Here we compare 9 crystals of space group I4mm by their density, formation energy and mean nearest-neighbour distance. The values are not measured but calculated, with LDA in SIESTA 5.4.2.

<table>
<tr><th>crystal</th><th>density (g/cm³)</th><th>formation energy (eV/atom)</th><th>mean nearest-neighbour distance (Å)</th></tr>
<tr><td>In2CuBi2</td><td>9.878</td><td>0.1482</td><td>3.0067</td></tr>
<tr><td>In2AgBi2</td><td>10.015</td><td>0.0682</td><td>3.1176</td></tr>
<tr><td>In2AuBi2</td><td>11.193</td><td>0.0213</td><td>3.1138</td></tr>
<tr><td>TaNbSe5</td><td>4.144</td><td>-0.1513</td><td>2.4138</td></tr>
<tr><td>TaVS5</td><td>3.075</td><td>-0.5462</td><td>2.1989</td></tr>
<tr><td>CuSn7O8</td><td>6.428</td><td>-1.4209</td><td>2.1741</td></tr>
<tr><td>ZnSnO2</td><td>5.721</td><td>-1.5441</td><td>2.0703</td></tr>
<tr><td>MgSnO2</td><td>4.311</td><td>-2.1056</td><td>2.0556</td></tr>
<tr><td>ZrWO5</td><td>4.395</td><td>-2.8554</td><td>1.8602</td></tr>
</table>

- Of all the crystals listed, In2CuBi2 has the highest formation energy (0.1482 eV/atom) and ZrWO5 the lowest (-2.8554 eV/atom).
- Crystals with a higher formation energy mostly have a larger mean nearest-neighbour distance as well.
- An exception is In2CuBi2: its formation energy is higher than that of In2AgBi2 (0.1482 eV/atom against 0.0682 eV/atom), yet its mean nearest-neighbour distance is smaller (3.0067 Å against 3.1176 Å).